For 13 crystals of two elements, the table gives minimum direct gap and mean nearest-neighbour distance. The values come from GAM calculations that I run in VASP 6.6.1. The mean atomic mass is not a calculated result. It follows from the formula alone.

| crystal | minimum direct gap (eV) | mean nearest-neighbour distance (Å) | mean atomic mass (u) |
|---|---|---|---|
| SiO2 (P3_221) | 6.1 | 1.61 | 20.03 |
| Y2O3 (P-3m1) | 4.3 | 2.29 | 45.16 |
| SbO2 (C2/c) | 2.2 | 2.00 | 51.25 |
| CO2 (I-42d) | 8.5 | 1.39 | 14.67 |
| MgO2 (Pa-3) | 4.3 | 1.69 | 18.77 |
| SnO2 (I-42d) | 2.3 | 1.96 | 50.24 |
| BeTe (zinc blende) | 3.2 | 2.48 | 68.31 |
| Sc2Se3 (C2/m) | 1.0 | 2.67 | 65.37 |
| WO3 (P4/nmm) | 0.6 | 1.81 | 57.96 |
| YP5 (P2_1/m) | 1.1 | 2.27 | 40.63 |
| Sc2O3 (C2/m) | 3.9 | 2.05 | 27.58 |
| GeO2 (I-42d) | 3.9 | 1.75 | 34.88 |
| Sc2S3 (C2/m) | 1.6 | 2.52 | 37.22 |

CO2 has the smallest mean nearest-neighbour distance, 1.39 Å, and Sc2Se3 the largest, 2.67 Å. On the whole, the mean nearest-neighbour distance rises with the mean atomic mass: where the mean atomic mass is higher, the mean nearest-neighbour distance tends to be larger too. Compare WO3 with Sc2S3. The mean atomic mass is 57.96 u for WO3 and 37.22 u for Sc2S3. The mean nearest-neighbour distance is 1.81 Å and 2.52 Å. So WO3 has the higher mean atomic mass and yet the smaller mean nearest-neighbour distance. With one element going down a group (Sc2O3 2.05 Å, Sc2S3 2.52 Å, Sc2Se3 2.67 Å), the mean nearest-neighbour distance rises step by step.